Here are 13 films that contain silicon, with their surface energy and mean nearest-neighbour distance as calculated with rigid-ion Morse using LAMMPS.

| crystal | crystal structure | film | surface energy (J/m²) | mean nearest-neighbour distance (Å) |
|---|---|---|---|---|
| CaLi2SiO4(100) | I-42m | 7.6 Å | 1.265 | 1.78 |
| ZnSiO3(11-20) | R3m | 7.8 Å | 0.385 | 1.73 |
| SiGeO4(100) | Cmmm | 6.1 Å | 1.796 | 1.72 |
| Sc2TiSiO7(010) | Cm | 4.4 Å | 1.594 | 1.76 |
| Sc2Si2O7(110) | C2/m | 10.1 Å | 1.154 | 1.69 |
| MgSiO3(100) | C2/m | 18.9 Å | 0.886 | 1.70 |
| ZrSiO4(110) | I4_1/amd | 4.7 Å | 2.250 | 1.70 |
| Si3GeO8(010) | Immm | 9.1 Å | 1.956 | 1.73 |
| TiSiO4(110) | I4_1md | 6.6 Å | 1.516 | 1.68 |
| SiO2(0001) | P3_121 | 7.4 Å | 2.563 | 1.54 |
| SnSiO4(010) | Cmmm | 9.6 Å | 2.019 | 1.83 |
| Li2SiO3(110) | Cmc2_1 | 4.6 Å | 1.791 | 1.65 |
| Zn2SiO4(110) | I-42d | 7.5 Å | 1.413 | 1.69 |

Looking at surface energy alone, SiO2(0001) leads with 2.563 J/m², and ZnSiO3(11-20) trails with 0.385 J/m². In this table, mean nearest-neighbour distance and surface energy show no clear relation to each other. With a mean nearest-neighbour distance of 1.73 Å against 1.72 Å, ZnSiO3(11-20) and SiGeO4(100) are close in that respect. Their surface energies are not, at 0.385 J/m² and 1.796 J/m².